**Films with (10-10) faces, calculated ionisation energy and minimum direct gap**

The table lists 16 films with (10-10) faces with their ionisation energy and minimum direct gap, calculated with r2SCAN in VASP 6.6.1. Relaxation of the structures had been done with PBEsol in advance.

| crystal | crystal structure | film | ionisation energy (eV) | minimum direct gap (eV) |
|---|---|---|---|---|
| MgS(10-10) | P6_3mc | 3.5 Å | 6.4 | 4.221 |
| CaLiP(10-10) | P-62m | 18.0 Å | 2.9 | 1.312 |
| MgTe(10-10) | wurtzite | 7.9 Å | 6.2 | 3.093 |
| ScAl2N3(10-10) | – | 8 Å, Sc at the surface | 3.7 | 2.084 |
| AlN(10-10) | wurtzite | 10.8 Å | 5.9 | 3.259 |
| AlAs(10-10) | wurtzite | 10.4 Å | 5.6 | 2.043 |
| CsRbCl2(10-10) | P-3m1 | 16.0 Å | 6.6 | 5.314 |
| GaN(10-10) | wurtzite | 8.3 Å | 5.9 | 1.990 |
| InN(10-10) | wurtzite | 6.1 Å | 5.3 | 0.784 |
| Al2InN3(10-10) | – | 8 Å, In at the surface | 4.9 | 0.781 |
| MgO(10-10) | wurtzite | 5.7 Å | 5.8 | 3.651 |
| Rb2LiRhCl6(10-10) | P-3m1 | 17.9 Å | 5.6 | 2.091 |
| Zn3TeS2(10-10) | – | 10 Å, Te at the surface | 4.5 | 1.295 |
| LiSbTe2(10-10) | P-3m1 | 11.1 Å | 5.1 | 1.151 |
| Li3P(10-10) | P6_3/mmc | 14.6 Å | 3.9 | 0.578 |
| SiGe5C6(10-10) | P31m | 14.3 Å | 4.6 | 0.864 |

Ionisation energy: maximum for CsRbCl2(10-10) (6.6 eV), minimum for CaLiP(10-10) (2.9 eV). Crystals with a larger minimum direct gap mostly have a higher ionisation energy as well.

Against the tendency, the ionisation energy of ScAl2N3(10-10) is lower than that of InN(10-10) (3.7 eV against 5.3 eV), although ScAl2N3(10-10) has the larger minimum direct gap (2.084 eV against 0.784 eV). CaLiP(10-10) and Al2InN3(10-10) likewise depart from the tendency. The minimum direct gap of CaLiP(10-10) is larger (1.312 eV against 0.781 eV), but its ionisation energy, at 2.9 eV, is lower than the 4.9 eV of Al2InN3(10-10). Similar minimum direct gap, different ionisation energy: CaLiP(10-10) has 1.312 eV and 2.9 eV, Zn3TeS2(10-10) has 1.295 eV and 4.5 eV.